# Crystals of four elements: density of states near the Fermi level, maximum atomic spin moment and degree of spin polarisation near the Fermi level

Here are calculated density of states near the Fermi level, maximum atomic spin moment and degree of spin polarisation near the Fermi level for 7 crystals of four elements. The calculations were done with PBE in GPAW. I used structures that had already been relaxed with rev-vdW-DF2. I took the mean atomic mass straight from the formula, not from the calculations.

```
crystal    structure  DOS within 0.2 eV of the Fermi level (states/eV per atom)  max. spin moment of an atom (μB)  degree of spin polarisation (%)  mean atomic mass (u)
CuGe2SnO5       P3m1                                                      0.248                              0.11                             28.6                  45.3
VWTe2Se2       P-6m2                                                      0.355                              0.68                             13.7                 108.0
VWTe2S2        P-6m2                                                      0.391                              0.68                             35.9                  92.4
PtReSnS6        P3m1                                                      0.263                              0.74                             71.5                  76.9
FeCuTeO       P4/nmm                                                      0.894                              3.10                             56.3                  65.7
Cr2TeI2O        Pmm2                                                      0.550                              3.14                             89.4                  83.6
Cr2TeBr2O       Pmm2                                                      0.551                              3.35                             89.4                  67.9
```

As a rule, the higher the degree of spin polarisation near the Fermi level, the larger the maximum atomic spin moment, although the trend is not strict. One case against the trend: for CuGe2SnO5 the degree of spin polarisation near the Fermi level is 28.6 % and the maximum atomic spin moment is 0.11 μB, for VWTe2Se2 the degree of spin polarisation near the Fermi level is 13.7 % and the maximum atomic spin moment is 0.68 μB. The higher degree of spin polarisation near the Fermi level here comes with the smaller maximum atomic spin moment. For the crystals that contain oxygen, 4 in all, the maximum atomic spin moment averages 2.43 μB. For the remaining ones it averages 0.70 μB. The largest maximum atomic spin moment in the table belongs to Cr2TeBr2O (3.35 μB), the smallest to CuGe2SnO5 (0.11 μB).